**Calculated net spin moments per atom for crystals that contain nickel**

The table lists the net spin moments per atom of 17 crystals that contain nickel, calculated with PBE in FLEUR MaX-R8.1. Before these calculations, the structures had been relaxed with another method, PBEsol. The mean atomic mass follows from the chemical formula alone and did not need any calculation.

```
crystal,structure,mean atomic mass (u),net moment per atom (μB)
Ni2Rh3Ru,C2/m,87.9,0.00
MnNi,P4/mmm,56.8,0.00
HfCoNiSi2,I-4m2,70.5,0.12
MnAl4NiRh2,Cmmm,53.4,0.12
La2Zn2CoNi7,P-6m2,73.2,0.13
CoNiO3,R-3,33.1,0.20
MnAl4NiRu2,Cmmm,53.0,0.26
GaNi2Ru,Heusler,72.0,0.26
CoNi4Cu2Pt,P3m1,77.0,0.52
CrNiSe2,P-3m1,67.2,0.57
Mn2FeNi3,Pmmm,57.0,1.09
FeNiPdRh,Pmmm,81.0,1.20
MnFeNi6,Fm-3m,57.9,1.23
FeCoNiPt,Cm,92.1,1.33
Mn2ZnNi3,P4/mmm,58.6,1.45
DyFeNi4,P-6m2,75.5,1.45
Fe5Ni,Cmmm,56.3,1.93
```

Comparing the net spin moment per atom with the mean atomic mass does not reveal any clear pattern here. Splitting the table, the 6 crystals that contain iron give a mean net spin moment per atom of 1.37 μB and the remaining ones 0.33 μB.